## Table of calculated defect formation energy and density of states near the Fermi level for point defects in crystals that contain bismuth

We calculated the defect formation energy and density of states near the Fermi level of 12 point defects in crystals that contain bismuth using PBE as implemented in GPAW 26.7.0, and the results are collected in the following table.

| crystal | crystal structure | defect | defect formation energy (eV) | DOS within 0.4 eV of the Fermi level (states/eV per atom) |
|---|---|---|---|---|
| Sc2GaBi3 | P-6m2 | Bi vacancy (6-fold site), cell of 23 atoms | 2.44 | 0.638 |
| InAu2BiSb2 | R3m | Sb vacancy (10-fold site), cell of 23 atoms | 0.27 | 0.447 |
| InBiSb2Te6 | Imm2 | Te vacancy (site 6 of 6), cell of 29 atoms | −0.21 | 0.419 |
| AlWBi | I4mm | Bi-on-W antisite, cell of 27 atoms | 2.45 | 0.384 |
| BaHfBiSb | R3m | Ba-on-Hf antisite, cell of 28 atoms | −0.21 | 0.331 |
| Rb3Bi | P6_3/mmc | Bi vacancy, cell of 23 atoms | 0.64 | 0.288 |
| CuBiTeO | P4/nmm | Bi vacancy, cell of 31 atoms | 0.08 | 0.260 |
| Ga2InBi3 | P3m1 | Bi vacancy (next to 4 Ga), cell of 23 atoms | 1.88 | 0.254 |
| GaBBi2 | P3m1 | B vacancy, cell of 35 atoms | −2.39 | 0.232 |
| AlGa2Bi3 | P3m1 | Bi-on-Ga antisite (site 2 of 2), cell of 24 atoms | 0.97 | 0.182 |
| CaZn2BiAs | P3m1 | Zn vacancy (4-fold site), cell of 29 atoms | 0.26 | 0.171 |
| BiSb3Te6 | Cm | Te vacancy (site 2 of 6), cell of 29 atoms | 1.21 | 0.161 |

The density of states near the Fermi level is highest for the Bi vacancy in Sc2GaBi3 (0.638 states/eV per atom) and lowest for the Te vacancy in BiSb3Te6 (0.161 states/eV per atom). In this set of crystals, knowing the density of states near the Fermi level gives little indication of the defect formation energy. All defects are neutral, and their energies refer to atoms exchanged with the pure elements.